The table below lists the maximum atomic spin moment and density of states near the Fermi level of 6 films that contain cobalt, which I calculated with vdW-DF-cx in SIESTA. All calculations used structures that had previously been relaxed with PBEsol.

| crystal | crystal structure | film | max. spin moment of an atom (μB) | DOS within 0.2 eV of the Fermi level (states/eV per atom) |
|---|---|---|---|---|
| CoNiRu(11-20) | P3m1 | 3.8 Å | 1.7 | 1.649 |
| CoRh(11-20) | WC type | 3.9 Å | 2.0 | 1.539 |
| Fe5CoNi2(010) | Cmm2 | 9.6 Å | 2.9 | 1.090 |
| InCo(110) | CsCl type | 8.7 Å | 0.6 | 1.077 |
| MnGaCo2(110) | Heusler | 8.0 Å | 3.2 | 1.018 |
| Mn2CoGe(110) | F-43m | 4.0 Å | 3.8 | 0.771 |

The smallest maximum atomic spin moment in this set is that of InCo(110) (0.6 μB), and the largest is that of Mn2CoGe(110) (3.8 μB). As a rule, though with some exceptions, I find a smaller maximum atomic spin moment for crystals whose density of states near the Fermi level is higher. For CoRh(11-20) and InCo(110), the trend is reversed: CoRh(11-20) has the higher density of states near the Fermi level of the two (1.539 states/eV per atom and 1.077 states/eV per atom), but the maximum atomic spin moment of CoRh(11-20) (2.0 μB) is larger than that of InCo(110) (0.6 μB). For Fe5CoNi2(010) and InCo(110) I obtain nearly equal densities of states near the Fermi level (1.090 states/eV per atom and 1.077 states/eV per atom) but distinctly different maximum atomic spin moments, namely 2.9 μB and 0.6 μB.